Listed here are 9 crystals that contain aluminium with their mean nearest-neighbour distance, Grüneisen parameter and entropy at 298 K. All values were calculated with PBEsol in VASP.

| crystal | structure | mean nearest-neighbour distance (Å) | Grüneisen parameter at 300 K | entropy at 298 K (J/(K·mol of atoms)) |
|---|---|---|---|---|
| InAlN2 | R3m | 1.9511 | 0.822 | 16.53 |
| AlGaIn2N4 | P-42m | 1.9802 | 0.772 | 18.22 |
| NbAl3 | I4/mmm | 2.7034 | 1.509 | 22.21 |
| AlCuS2 | I-42d | 2.2694 | 0.844 | 26.75 |
| Ca3Al2Si2 | Immm | 2.7619 | 1.196 | 29.55 |
| Al3Cu | Cmmm | 2.7241 | 2.312 | 30.13 |
| AlGaSbP | P3m1 | 2.4390 | 0.532 | 30.34 |
| Al3Ag | P-6m2 | 2.8041 | 2.168 | 31.89 |
| ZnAlInSe4 | I-4 | 2.4469 | 0.595 | 36.46 |

Of all entries, Al3Ag has the largest mean nearest-neighbour distance (2.8041 Å) and InAlN2 the smallest (1.9511 Å). On the whole, the mean nearest-neighbour distance follows the Grüneisen parameter, with a larger Grüneisen parameter usually accompanied by a larger mean nearest-neighbour distance. Compared with AlGaSbP, InAlN2 has the larger Grüneisen parameter (0.822 against 0.532), but its mean nearest-neighbour distance, 1.9511 Å, is smaller than the 2.4390 Å of AlGaSbP.